Computed lattice parameter c, formation energy and mean nearest-neighbour distance in crystals of space group Fmm2 that contain bromine

Here we consider 10 crystals of space group Fmm2 that contain bromine and report their lattice parameter c, formation energy and mean nearest-neighbour distance, which were calculated at the PET-OMAD-S level with UPET 0.3.1.

| crystal | c (Å) | formation energy (eV/atom) | mean nearest-neighbour distance (Å) |
|---|---|---|---|
| Cs2TeBr3Cl3 | 10.7203 | -1.2991 | 2.876 |
| Ag3SBr | 9.9124 | -0.1517 | 2.513 |
| Zn4Cd2Hg2P4Br3Cl | 11.5476 | -0.3870 | 2.418 |
| Zn4Cd2Hg2P4BrCl3 | 11.2600 | -0.4077 | 2.397 |
| Cs2Ag2Br3Cl3 | 10.4712 | -1.0971 | 2.708 |
| Cs2Au2Br3Cl3 | 10.6298 | -1.0500 | 2.658 |
| Cs2SnI3Br3 | 11.3082 | -1.2305 | 2.999 |
| Rb2SnI3Br3 | 11.1827 | -1.1716 | 2.982 |
| Na3As2PBr2 | 8.4975 | -0.5866 | 2.624 |
| Cs2Cu2Br3Cl3 | 10.3132 | -1.1359 | 2.529 |

At one end of the range stands Cs2SnI3Br3, with a mean nearest-neighbour distance of 2.999 Å, and at the other Zn4Cd2Hg2P4BrCl3, with 2.397 Å. On the whole, the formation energy is lower where the mean nearest-neighbour distance is larger, although the trend is not strict. Not every pair follows this pattern. Although Ag3SBr has a larger mean nearest-neighbour distance than Zn4Cd2Hg2P4BrCl3, 2.513 Å versus 2.397 Å, its formation energy of -0.1517 eV/atom is higher than that of Zn4Cd2Hg2P4BrCl3, which is -0.4077 eV/atom. A second exception concerns Cs2Au2Br3Cl3 and Cs2Cu2Br3Cl3. Although Cs2Au2Br3Cl3 has the larger mean nearest-neighbour distance (2.658 Å against 2.529 Å), its formation energy is higher than that of Cs2Cu2Br3Cl3 (-1.0500 eV/atom against -1.1359 eV/atom). With mean nearest-neighbour distances of 2.513 Å and 2.529 Å, Ag3SBr and Cs2Cu2Br3Cl3 are almost alike in this respect, but their formation energies, -0.1517 eV/atom and -1.1359 eV/atom, are clearly apart.